This section reports calculated formation energy, volume per atom and density for 7 crystals of space group P4/mmm that contain tungsten. All values come from PBE calculations carried out in CP2K 2026.2.

\begin{tabular}{lrrr}
\hline
crystal & formation energy (eV/atom) & volume per atom (Å³) & density (g/cm³) \\
\hline
W3MoSe12 & 0.202 & 30.276 & 5.468 \\
W3MoS12 & -0.077 & 25.509 & 4.199 \\
WSO2 & -1.486 & 17.111 & 6.014 \\
PdW & 0.116 & 15.387 & 15.662 \\
W3MoO12 & -2.082 & 13.843 & 6.293 \\
ReWO6 & -2.005 & 13.551 & 7.139 \\
BaSrWMoO6 & -2.402 & 13.232 & 7.539 \\
\hline
\end{tabular}

- On balance, a larger volume per atom goes with a higher formation energy in this set.
- One departure from the trend involves W3MoS12 and PdW. The volume per atom is 25.509 Å³ for W3MoS12 and 15.387 Å³ for PdW, whereas the formation energy is -0.077 eV/atom and 0.116 eV/atom respectively, so the formation energy of W3MoS12 is lower despite its larger volume per atom.
- If the table is divided according to whether the crystals contain oxygen, the 4 that do have a mean formation energy of -1.994 eV/atom and the rest 0.080 eV/atom.
- The formation energy increases steadily through the series W3MoO12 -2.082 eV/atom, W3MoS12 -0.077 eV/atom, W3MoSe12 0.202 eV/atom, which differs only in one element taken from successive rows of the same group.